**Density, formation energy and volume per atom in crystals that contain sulfur**

The table lists the density, formation energy and volume per atom of 12 crystals that contain sulfur, calculated with MACE-MPA-0 in MACE.

```
crystal             density (g/cm³)  formation energy (eV/atom)  volume per atom (Å³)
SrNb3S6 (R3m)                   4.6                     -0.9618                 20.02
YCu2PS2 (I4/mmm)                4.1                     -0.5223                 20.83
InAgS2 (R-3m)                   5.8                     -0.3616                 20.45
TaNbS5 (Immm)                   4.1                     -0.6020                 25.22
Cr3Ag2TeSe4S2 (P3)              6.3                     -0.3310                 19.33
BePbS2 (R3m)                    5.2                     -0.5235                 22.48
Cd4TeS3 (R-3m)                  6.2                     -0.4360                 22.72
Hg3SeS2 (Cm)                    7.3                     -0.1569                 28.42
Pb5Te4S (R3m)                   5.9                     -0.2804                 44.19
MgS (P6_3mc)                    2.0                     -1.4244                 23.22
OsS2 (rutile)                   8.1                     -0.1287                 17.29
CdCu2SnS4 (I-42m)               4.6                     -0.4186                 21.77
```

Of the crystals listed, OsS2 has the highest formation energy (-0.1287 eV/atom) and MgS the lowest (-1.4244 eV/atom). In general, the formation energy is higher where the density is higher. SrNb3S6 departs from this tendency: its density is higher than that of YCu2PS2 (4.6 g/cm³ against 4.1 g/cm³), yet its formation energy is lower (-0.9618 eV/atom against -0.5223 eV/atom). In addition, Cd4TeS3 has a higher density than InAgS2 (6.2 g/cm³ and 5.8 g/cm³, respectively) but a lower formation energy (-0.4360 eV/atom and -0.3616 eV/atom, respectively), which constitutes a further exception. Such results leave open whether every crystal listed can be synthesized. Several are hypothetical structures.